Table of degrees of spin polarisation near the Fermi level for crystals that contain cobalt

Below are 13 crystals that contain cobalt with their degrees of spin polarisation near the Fermi level. The values come from calculations with LDA (VWN), run in FLEUR MaX-R8.1. The crystal structures used here were relaxed beforehand with PBEsol. The mean atomic mass is fixed by the formula. It is not an output of the calculations.

```
crystal      structure  mean atomic mass (u)  degree of spin polarisation (%)
CoPt            P4/mmm                 127.0                            59.17
CoAg           WC type                  83.4                            76.28
CoPd            P4/mmm                  82.7                            76.12
Co2Ni3PdRu2       Pmm2                  75.3                            10.35
Co3PtGeS2         R-3m                  72.7                             1.54
FeCo2Pd         P4/mmm                  70.0                            65.13
Al3CoRh4          P3m1                  68.9                            13.19
FeCo6Sb         P4/mmm                  66.4                            36.69
Co6NiAg          P-6m2                  65.0                            65.37
CoNiCu2             Cm                  61.2                            62.39
CoNi            P4/mmm                  58.8                            71.05
CoNi2        CdI2 type                  58.8                            73.03
Co5Si3Ge2         P2/m                  52.4                            11.04
```

The degree of spin polarisation near the Fermi level is highest for CoAg (76.28 %) and lowest for Co3PtGeS2 (1.54 %). No clear link between degree of spin polarisation near the Fermi level and mean atomic mass appears in these data. Going down the group in CoNi 71.05 %, CoPd 76.12 %, CoPt 59.17 %, the degree of spin polarisation near the Fermi level does not change in one direction throughout.